**Table of tungsten interstitials: defect formation energy and maximum shift of a host atom**

The table lists the defect formation energy and maximum shift of a host atom of 14 tungsten interstitials. All values were calculated with rev-vdW-DF2 in VASP 6.6.1.

```
crystal      crystal structure                            defect  defect formation energy (eV)  max. shift of a host atom (Å)
TaWTeS3                   P3m1  W interstitial, cell of 25 atoms                          0.97                          3.046
W4Se7S                    P3m1  W interstitial, cell of 37 atoms                          4.58                          1.961
WMoSe4                   P-3m1  W interstitial, cell of 37 atoms                          4.77                          1.756
NbWTe4                   P-6m2  W interstitial, cell of 25 atoms                          2.42                          1.558
WTe2                  P6_3/mmc  W interstitial, cell of 25 atoms                          3.46                          1.502
WMoTe4                   P-3m1  W interstitial, cell of 37 atoms                          3.01                          1.422
W2Te3Se                   P3m1  W interstitial, cell of 25 atoms                          4.05                          1.360
WTeSe                    P-6m2  W interstitial, cell of 25 atoms                          4.35                          1.277
W2Mo2Te3Se5                 Cm  W interstitial, cell of 25 atoms                          4.57                          1.168
WMo3Te6Se2                P3m1  W interstitial, cell of 37 atoms                          3.89                          1.076
WMoTe3S                   P3m1  W interstitial, cell of 25 atoms                          4.30                          1.017
Nb2WMoSe8                 Pmm2  W interstitial, cell of 25 atoms                          1.97                          1.012
WS2                   P6_3/mmc  W interstitial, cell of 25 atoms                          6.71                          0.972
TaWTe4                   P-6m2  W interstitial, cell of 25 atoms                          2.52                          0.450
```

No clear tendency links the maximum shift of a host atom to the defect formation energy in these data. The maximum shift of a host atom ranges from 0.450 Å for the W interstitial in TaWTe4 to 3.046 Å for the W interstitial in TaWTeS3. Neutral defects are considered. The energies are for atoms exchanged with the pure elements.